We calculate the formation energy and Debye temperature of 15 crystals that contain nitrogen with PET-OMat-S in UPET and collect the values in the table below.

<table>
<tr><th>crystal</th><th>formation energy (eV/atom)</th><th>elastic Debye temperature (K)</th></tr>
<tr><td>GaIn2SbN2 (Imm2)</td><td>0.07</td><td>290</td></tr>
<tr><td>Sc2ZrHf5N2 (Amm2)</td><td>-0.72</td><td>317</td></tr>
<tr><td>Ca6SnBiN2 (Fm-3m)</td><td>-0.94</td><td>364</td></tr>
<tr><td>WMoN2 (P4/mmm)</td><td>0.02</td><td>405</td></tr>
<tr><td>Al4Ga3As2N5 (R3m)</td><td>-0.79</td><td>415</td></tr>
<tr><td>Mg3Zn3N4 (P2/m)</td><td>-0.34</td><td>448</td></tr>
<tr><td>Y2CN (R-3m)</td><td>-0.88</td><td>488</td></tr>
<tr><td>Al2GaIn3N6 (P31m)</td><td>-0.45</td><td>517</td></tr>
<tr><td>ScIn2N3 (Immm)</td><td>-0.44</td><td>525</td></tr>
<tr><td>Ga6AsN5 (P31m)</td><td>-0.34</td><td>529</td></tr>
<tr><td>Hf3V2CN4 (R3m)</td><td>-1.32</td><td>534</td></tr>
<tr><td>Zr6HfVN8 (P2/m)</td><td>-1.70</td><td>591</td></tr>
<tr><td>TaNbN2 (P-3m1)</td><td>-0.95</td><td>599</td></tr>
<tr><td>YScN2 (Imma)</td><td>-1.81</td><td>700</td></tr>
<tr><td>Sc4GaN5 (I4/m)</td><td>-1.55</td><td>762</td></tr>
</table>

The formation energy ranges from -1.81 eV/atom for YScN2 to 0.07 eV/atom for GaIn2SbN2. The Debye temperature and the formation energy largely move in opposite directions. Ga6AsN5 breaks the pattern relative to Ca6SnBiN2. Its Debye temperature is higher (529 K against 364 K), and still its formation energy is higher (-0.34 eV/atom against -0.94 eV/atom).